# Crystals of two elements compared by density, mean nearest-neighbour distance and formation energy

We calculate the density, mean nearest-neighbour distance and formation energy of 12 crystals of two elements with LDA in GPAW 26.7.0 and collect the values in the table below. The mean atomic mass does not come from the calculations. It follows from the formula.

| crystal | structure | density (g/cm³) | mean nearest-neighbour distance (Å) | mean atomic mass (u) | formation energy (eV/atom) |
|---|---|---|---|---|---|
| LiF | CsCl type | 2.81 | 2.15 | 13.0 | −2.8575 |
| CO2 | P6_422 | 3.09 | 1.38 | 14.7 | −0.9678 |
| Si3N4 | P6_3/m | 3.21 | 1.73 | 20.0 | −1.4046 |
| NbN | wurtzite | 7.10 | 1.95 | 53.5 | −1.1270 |
| V2Co | antifluorite | 6.69 | 2.35 | 53.6 | 0.3357 |
| AlRu | CsCl type | 8.23 | 2.56 | 64.0 | −0.6192 |
| GaAg | CsCl type | 9.10 | 2.76 | 88.8 | 0.0353 |
| BaGe2 | CdI2 type | 5.94 | 2.80 | 94.2 | −0.5813 |
| Bi2Se3 | Pnma | 8.22 | 2.78 | 131.0 | −0.3470 |
| Bi2Se3 | P-3m1 | 7.79 | 2.87 | 131.0 | −0.3482 |
| Rh2Bi | antifluorite | 12.24 | 2.63 | 138.3 | 0.1540 |
| Sn3Pb | Cu3Au type | 8.81 | 3.35 | 140.8 | 0.0310 |

- In most pairs of crystals, the one with the higher formation energy also has the higher density.
- V2Co breaks the pattern relative to AlRu. Its formation energy is higher (0.3357 eV/atom against −0.6192 eV/atom), and still its density is lower (6.69 g/cm³ against 8.23 g/cm³).
- V2Co has the highest formation energy in the table, 0.3357 eV/atom, and LiF the lowest, −2.8575 eV/atom.